Effective hole mass, effective electron mass and lattice parameter a of crystals with the spinel structure

Here we look at 11 crystals with the spinel structure. The table shows their effective hole mass, effective electron mass and lattice parameter a. We calculated these values with PBE, using VASP.

| crystal | hole mass (mₑ) | electron mass (mₑ) | a (Å) |
|---|---|---|---|
| Li2WO4 | 1.8 | 2.66 | 8.55 |
| Mg2PbO4 | 1.6 | 0.11 | 8.84 |
| CdRh2O4 | 2.6 | 0.53 | 8.89 |
| Na2WO4 | 4.5 | 0.54 | 9.25 |
| K2WO4 | 3.2 | 0.61 | 10.11 |
| Rb2WO4 | 3.2 | 0.65 | 10.50 |
| ZnIn2S4 | 1.0 | 0.11 | 10.74 |
| Li2CdCl4 | 1.5 | 0.42 | 10.77 |
| Lu2ZnS4 | 0.5 | 0.22 | 10.84 |
| In2HgS4 | 0.9 | 0.05 | 11.06 |
| CaY2Se4 | 0.7 | 0.51 | 12.03 |

Let us start with the effective electron mass. Li2WO4 has the largest effective electron mass in the table, at 2.66 mₑ. In2HgS4 has the smallest, at 0.05 mₑ. Now compare the effective hole mass with the effective electron mass. Crystals with a larger effective hole mass mostly have a larger effective electron mass as well. This is a tendency, not a strict rule.

Take Mg2PbO4 and CaY2Se4 as a counterexample. Their effective hole mass values are 1.6 mₑ and 0.7 mₑ. Their effective electron mass values are 0.11 mₑ and 0.51 mₑ. So Mg2PbO4 has the larger effective hole mass, but its effective electron mass is smaller. Take the 4 crystals that contain tungsten. Their effective electron mass averages 1.11 mₑ. The other crystals average 0.28 mₑ.